Table of density of states near the Fermi level and Fermi velocity for crystals of two elements

Below are 7 crystals of two elements. Their density of states near the Fermi level and Fermi velocity come from calculations with SCAN in VASP 6.6.1. The crystal structures were relaxed with r2SCAN before these calculations. The mean atomic mass follows from the formula alone. It is not a result of the calculations.

```json
[
  {"crystal": "WAs (wurtzite)", "DOS within 0.2 eV of the Fermi level (states/eV per atom)": 0.89, "mean atomic mass (u)": 129, "mean Fermi velocity (×10⁵ m/s)": 3.733},
  {"crystal": "NbIr (Pmma)", "DOS within 0.2 eV of the Fermi level (states/eV per atom)": 0.88, "mean atomic mass (u)": 143, "mean Fermi velocity (×10⁵ m/s)": 4.336},
  {"crystal": "PdSe (wurtzite)", "DOS within 0.2 eV of the Fermi level (states/eV per atom)": 0.84, "mean atomic mass (u)": 93, "mean Fermi velocity (×10⁵ m/s)": 4.822},
  {"crystal": "ReW3 (Immm)", "DOS within 0.2 eV of the Fermi level (states/eV per atom)": 0.58, "mean atomic mass (u)": 184, "mean Fermi velocity (×10⁵ m/s)": 6.712},
  {"crystal": "GaSi (zinc blende)", "DOS within 0.2 eV of the Fermi level (states/eV per atom)": 0.56, "mean atomic mass (u)": 49, "mean Fermi velocity (×10⁵ m/s)": 7.950},
  {"crystal": "InAs (rock salt)", "DOS within 0.2 eV of the Fermi level (states/eV per atom)": 0.55, "mean atomic mass (u)": 95, "mean Fermi velocity (×10⁵ m/s)": 8.494},
  {"crystal": "AlIr (R-3m)", "DOS within 0.2 eV of the Fermi level (states/eV per atom)": 0.49, "mean atomic mass (u)": 110, "mean Fermi velocity (×10⁵ m/s)": 7.428}
]
```

Of all the crystals, WAs has the highest density of states near the Fermi level (0.89 states/eV per atom). AlIr has the lowest density of states near the Fermi level (0.49 states/eV per atom). There is a trend in the table. Crystals with a higher density of states near the Fermi level tend to have a lower Fermi velocity. GaSi does not fit the trend when compared with AlIr. It has the higher density of states near the Fermi level of the two (0.56 states/eV per atom and 0.49 states/eV per atom). However, its Fermi velocity is higher (7.950 ×10⁵ m/s and 7.428 ×10⁵ m/s).